Electron affinity, band gap and ionisation energy across films that contain sodium

The values below are calculated with PBE0@PBE in GPAW 26.7.0 and cover the electron affinity, band gap and ionisation energy of 15 films that contain sodium. All crystal structures are relaxed beforehand with PBE.

```
crystal,crystal structure,film,electron affinity (eV),band gap (eV),ionisation energy (eV)
NaHClF(11-20),R3m,8.1 Å,1.660,7.1,8.7
NaBiF4(11-20),R-3m,4.1 Å,1.800,6.7,8.5
NaSbO3(10-11),R-3,9.0 Å,3.761,4.3,8.0
K3Na2Cl5(110),–,"11 Å, Na at the surface",1.795,6.0,7.8
NaCl(110),rock salt,10.1 Å,1.374,6.3,7.7
NaGaSe2(101),I4/mcm,7.4 Å,2.913,3.5,6.4
Na3PSe4(100),P-42_1c,11.1 Å,3.268,3.2,6.4
NaLuO2(001),I4_1/amd,7.5 Å,1.047,5.1,6.2
NaYS2(11-20),R-3m,8.0 Å,1.771,4.3,6.1
NaH(110),rock salt,6.8 Å,0.815,4.6,5.4
NaLaSeO(11-20),R3m,16.0 Å,1.674,3.2,4.9
Cs3Na6B3S2O7(100),–,"9 Å, S at the surface",1.152,3.6,4.8
Na2Te(010),Pnma,4.8 Å,1.587,3.1,4.7
KNaTe(001),Pnma,14.1 Å,1.284,3.2,4.5
NaSrP(10-10),P-62m,20.0 Å,1.644,1.9,3.5
```

A higher ionisation energy largely goes together with a larger band gap, though not for every pair of crystals. The tendency does not hold for NaGaSe2(101) and NaH(110). With an ionisation energy of 6.4 eV, NaGaSe2(101) exceeds NaH(110) (5.4 eV) in this respect, but its band gap of 3.5 eV is smaller than that of NaH(110), which is 4.6 eV. The ionisation energy ranges from 3.5 eV for NaSrP(10-10) to 8.7 eV for NaHClF(11-20).